### Single layers and their calculated effective electron mass and electron affinity

The following table reports the effective electron mass and electron affinity of 8 single layers. All values were computed at the LDA level with GPAW. These calculations were performed on structures relaxed earlier with r2SCAN.

```
crystal   electron mass (mₑ)  electron affinity (eV)
GaIn3Te4               0.148                     4.1
GeP                    0.252                     4.1
Mo2SeS3                0.453                     4.5
Mo2TeS3                0.488                     4.3
MoSeS                  0.494                     4.4
CdBr2                  0.558                     4.1
CdI2                   0.676                     3.9
VReTe4                 0.894                     4.3
```

We find no systematic dependence of the effective electron mass on the electron affinity among these crystals. The 3 crystals that contain sulfur have a mean electron affinity of 4.4 eV, compared with 4.1 eV for the remainder. Among the crystals considered, Mo2SeS3 has the largest electron affinity (4.5 eV) and CdI2 the smallest (3.9 eV).